The table below lists the mean nearest-neighbour distance, elastic constant C33, elastic constant C44 and elastic constant C13 of 8 crystals of four elements, calculated with PET-OMAD-S in UPET 0.3.1.

```
crystal      structure  mean nearest-neighbour distance (Å)  C33 (GPa)  C44 (GPa)  C13 (GPa)
HfSi4GeN8          R3m                               1.8641        509        170     116.56
Ti2MoCN2        I4/mmm                               2.1064        501        119     102.71
Al2GaIn2As5        R3m                               2.5010        117         26      33.07
AlCd2AgSe4       I-42m                               2.4883         65         23      47.21
BeCd2TeSe2        P3m1                               2.4568        101         17      36.22
Ge4SnPb4C          R3m                               2.5775         87         16      28.49
Al2InBSb4         P3m1                               2.5389        123         16      31.82
CsHgIBr2        P4/mmm                               3.0502         50          9      14.52
```

- The elastic constant C13 and the elastic constant C44 tend to rise together: a higher elastic constant C13 usually comes with a higher elastic constant C44.
- For AlCd2AgSe4 (elastic constant C13 47.21 GPa, elastic constant C44 23 GPa) and Al2GaIn2As5 (elastic constant C13 33.07 GPa, elastic constant C44 26 GPa), the tendency fails: the higher elastic constant C13 belongs to AlCd2AgSe4, yet its elastic constant C44 is lower.
- HfSi4GeN8 shows the highest elastic constant C44 in the table (170 GPa), while the lowest belongs to CsHgIBr2 (9 GPa).